Oxygen vacancies in crystals that contain oxygen: calculated maximum shift of a host atom, defect formation energy, outward shift of the neighbours and gap between filled and empty levels

The entries of the following table give the maximum shift of a host atom, defect formation energy, outward shift of the neighbours and gap between filled and empty levels of 8 oxygen vacancies in crystals that contain oxygen, as computed with PBE in Quantum ESPRESSO 7.5.

| crystal | crystal structure | defect | max. shift of a host atom (Å) | defect formation energy (eV) | mean outward shift of neighbours (Å) | gap between filled and empty levels (eV) |
|---|---|---|---|---|---|---|
| BaCaTi2O6 | P4mm | O vacancy (site 3 of 4), cell of 29 atoms | 0.36 | 5.3 | -0.1 | 0.00 |
| Rb2Hf2O5 | P4/mmm | O vacancy (4-fold site), cell of 35 atoms | 0.18 | 6.1 | 0.1 | 0.04 |
| BaZrO3 | P4/mmm | O vacancy (site 2 of 2), +1.5% biaxial strain in the (001) plane, cell of 29 atoms | 0.13 | 6.5 | 0.0 | 0.06 |
| Zn3CdO4 | P3m1 | O vacancy (site 1 of 4), cell of 31 atoms | 0.31 | 3.8 | -0.1 | 0.46 |
| GeSn3O8 | Cmmm | O vacancy (site 1 of 3), cell of 23 atoms | 0.42 | 3.7 | 0.0 | 1.07 |
| MgZn4O5 | R3m | O vacancy (site 4 of 5), cell of 29 atoms | 0.26 | 3.7 | -0.2 | 1.16 |
| YAuO2 | P6_3/mmc | O vacancy, −1.5% biaxial strain in the (0001) plane, cell of 31 atoms | 0.85 | 3.5 | -0.2 | 2.55 |
| Ga3PO7 | R3m | O vacancy (2-fold site), cell of 32 atoms | 0.49 | 4.0 | -0.2 | 2.85 |

- In these crystals, a larger maximum shift of a host atom generally goes along with a lower defect formation energy.
- Comparing the O vacancy in Ga3PO7 with the O vacancy in MgZn4O5 shows a departure from the tendency: the O vacancy in Ga3PO7 has the larger maximum shift of a host atom (0.49 Å versus 0.26 Å) but the higher defect formation energy (4.0 eV versus 3.7 eV).
- The two ends of the range in defect formation energy are marked by the O vacancy in BaZrO3, with 6.5 eV, and by the O vacancy in YAuO2, with 3.5 eV.

Here the defects carry no charge, and each energy refers to exchange of atoms with the pure elements.